### Crystals that contain aluminium: calculated volume per atom, minimum optical phonon frequency and maximum zone-centre phonon frequency without LO shift

Using VASP 6.6.1 with PBE, we obtained the volume per atom, minimum optical phonon frequency and maximum zone-centre phonon frequency without LO shift of 11 crystals that contain aluminium, listed below.

| crystal | structure | volume per atom (Å³) | min. optical phonon at Γ (cm⁻¹) | max. phonon at Γ, no LO shift (cm⁻¹) |
|---|---|---|---|---|
| AlIn4As4P | R3m | 27.7 | 33 | 343 |
| ScAlAu | half-Heusler | 21.2 | 172 | 240 |
| AlGa2BN4 | Pm | 9.9 | −126 | 903 |
| Al6CuPt2 | I4/mmm | 17.1 | 85 | 302 |
| GaAlN2 | R-3m | 9.1 | 184 | 665 |
| BaLaTiAlO6 | F-43m | 12.0 | −114 | 740 |
| Zn2AlCuSe4 | I-42m | 23.0 | 63 | 333 |
| YAlSi2O7 | C2 | 11.2 | 104 | 960 |
| MnAlCoSi | F-43m | 11.2 | 239 | 367 |
| Mg2TaAlO6 | P4/mmm | 11.4 | −191 | 820 |
| NbAl2Ru3 | P-3m1 | 14.4 | 165 | 318 |

In this set, the volume per atom spans 9.1 Å³ (GaAlN2) to 27.7 Å³ (AlIn4As4P). Crystals with a higher maximum zone-centre phonon frequency without LO shift tend to have a smaller volume per atom.

AlIn4As4P and Al6CuPt2 go against this trend: AlIn4As4P has the higher maximum zone-centre phonon frequency without LO shift of the two (343 cm⁻¹ against 302 cm⁻¹), yet its volume per atom is larger (27.7 Å³ against 17.1 Å³). Another counterexample comes from YAlSi2O7 and GaAlN2. Although YAlSi2O7 shows the higher maximum zone-centre phonon frequency without LO shift of the two, at 960 cm⁻¹ against 665 cm⁻¹, its volume per atom is larger, with 11.2 Å³ for YAlSi2O7 and 9.1 Å³ for GaAlN2. A negative value in the phonon table should be read as an imaginary frequency. It signals that the structure is unstable in this form.